## Calculated lattice parameter b and lattice parameter a: crystals of space group I2_12_12_1 that contain phosphorus

Here you find 9 crystals of space group I2_12_12_1 that contain phosphorus. For each of them, the lattice parameter b and lattice parameter a were calculated with SevenNet-l3i5 in SevenNet, and the table shows the results.

| crystal | b (Å) | a (Å) |
|---|---|---|
| PNO | 4.85 | 4.5237 |
| AlGaAsP | 5.62 | 5.6190 |
| ZnGeAsP | 5.64 | 5.5896 |
| ZnSiSbP | 5.80 | 5.6570 |
| GaInAsP | 5.84 | 5.8490 |
| ZnSnAsP | 5.85 | 5.7698 |
| AlInAsP | 5.85 | 5.8403 |
| ZnGeSbP | 5.86 | 5.7424 |
| ZnSnSbP | 6.04 | 5.9622 |

The lattice parameter b and the lattice parameter a tend to move together in this table, although not every pair of crystals follows the pattern. One exception is ZnGeSbP, whose lattice parameter b of 5.86 Å is larger than the 5.84 Å of GaInAsP, whilst its lattice parameter a, 5.7424 Å, is smaller than 5.8490 Å. Look at the series ZnSiSbP 5.6570 Å, ZnGeSbP 5.7424 Å, ZnSnSbP 5.9622 Å. One element goes down its group from left to right, and the lattice parameter a increases every time. With 5.9622 Å, the lattice parameter a of ZnSnSbP is the largest in this table. The lattice parameter a of PNO, 4.5237 Å, is the smallest.